### Calculated effective electron mass and band gap for crystals of space group P1 that contain selenium

For 11 crystals of space group P1 that contain selenium, effective electron mass and band gap were calculated with PBEsol in GPAW. The table sums up what came out. Keep in mind that the mean atomic mass is taken from the formula rather than calculated.

```
crystal       mean atomic mass (u)  electron mass (mₑ)  band gap (eV)
Ge2Se3S                         69               1.205            1.5
Ge6Se7S5                        64               1.057            1.7
Li6Sb2Se5S                      51               0.570            1.7
ZrHf3Se8                       105               0.555            0.5
Si3SnSe4S4                      54               0.384            1.7
Na4ZrSnSe6                      65               0.323            0.6
Li2AlInSeS3                     41               0.322            2.6
SiSn3Se4S4                      69               0.276            1.5
Li2AlGaTeSe3                    59               0.272            2.1
Mg4Te2SeS                       58               0.201            1.8
ZnHgSnSe3S                      93               0.108            0.8
```

The largest band gap in the table belongs to Li2AlInSeS3, at 2.6 eV, and the smallest to ZrHf3Se8, at 0.5 eV. In most cases a larger band gap goes along with a lower mean atomic mass. Li2AlGaTeSe3 goes against this: its band gap is larger than that of Li6Sb2Se5S (2.1 eV against 1.7 eV), yet its mean atomic mass is higher (59 u against 51 u).